**Films with (110) faces that contain oxygen: mean nearest-neighbour distance, band gap and ionisation energy**

Below you'll find 7 films with (110) faces that contain oxygen with their mean nearest-neighbour distance, band gap and ionisation energy. These are calculated values. The method was LDA, run in SIESTA.

| crystal | crystal structure | film | mean nearest-neighbour distance (Å) | band gap (eV) | ionisation energy (eV) |
|---|---|---|---|---|---|
| HfSiO4(110) | I4_1/amd | 4.7 Å | 1.7215 | 4.01 | 8.028 |
| SnO2(110) | rutile | 6.8 Å | 2.0208 | 0.99 | 7.967 |
| Hf2Sn3O10(110) | – | 7 Å, Hf at the surface | 1.9787 | 1.62 | 6.193 |
| Zr2Sn3O10(110) | – | 7 Å, Zr at the surface | 1.9950 | 1.81 | 5.952 |
| Mg3Zn2O5(110) | – | 7 Å, Zn at the surface | 2.0378 | 1.03 | 5.748 |
| MgO(110) | rock salt | 8.9 Å | 2.0260 | 2.12 | 4.611 |
| MgZnO2(110) | P4/mmm | 6.4 Å | 2.0845 | 1.52 | 4.593 |

MgZnO2(110) comes out with the largest mean nearest-neighbour distance, 2.0845 Å. At the other end is HfSiO4(110), with 1.7215 Å. Mean nearest-neighbour distance and ionisation energy mostly move in opposite directions. Where the mean nearest-neighbour distance is larger, the ionisation energy is usually lower. SnO2(110) is one case that doesn't fit. Its mean nearest-neighbour distance of 2.0208 Å is larger than the 1.9787 Å of Hf2Sn3O10(110). Its ionisation energy of 7.967 eV is higher than the 6.193 eV of Hf2Sn3O10(110). The mean nearest-neighbour distance hardly differs between SnO2(110) and MgO(110) (2.0208 Å and 2.0260 Å). The ionisation energy does: 7.967 eV for SnO2(110), 4.611 eV for MgO(110).